Calculations with PET-OMat-S, performed in UPET, provide the longitudinal speed of sound, Debye temperature, formation energy and Poisson's ratio of the 9 crystals of space group Amm2 that contain carbon tabulated below.

| crystal | longitudinal speed of sound (km/s) | elastic Debye temperature (K) | formation energy (eV/atom) | Poisson's ratio |
|---|---|---|---|---|
| Li4P3C2N | 5.022 | 276.8 | -0.21 | 0.3722 |
| LaYRe4Si2C2 | 5.166 | 332.5 | -0.46 | 0.3452 |
| Y2Re4SiGeC2 | 5.194 | 340.1 | -0.39 | 0.3388 |
| Ge3Pb4C | 2.909 | 156.4 | 0.63 | 0.3346 |
| VW2CN2 | 6.987 | 617.6 | -0.44 | 0.2535 |
| Ta2WMoC4 | 6.587 | 563.3 | -0.25 | 0.2527 |
| Ta2V3CN4 | 7.957 | 733.5 | -0.98 | 0.2232 |
| VCr3B3C | 9.517 | 923.6 | -0.44 | 0.2225 |
| Ti6BC3 | 8.525 | 765.5 | -0.54 | 0.2109 |

Crystals with a higher Debye temperature tend to have a lower formation energy, although the relation is not strict. Against this tendency, Ta2WMoC4 has a higher Debye temperature than LaYRe4Si2C2 (563.3 K and 332.5 K) but a higher formation energy (-0.25 eV/atom and -0.46 eV/atom). The crystals Ge3Pb4C and Ta2V3CN4 mark the two ends of the range in formation energy, with 0.63 eV/atom and -0.98 eV/atom, respectively. Separating out the 3 crystals that contain vanadium gives a mean formation energy of -0.62 eV/atom for this subset and -0.20 eV/atom for the others.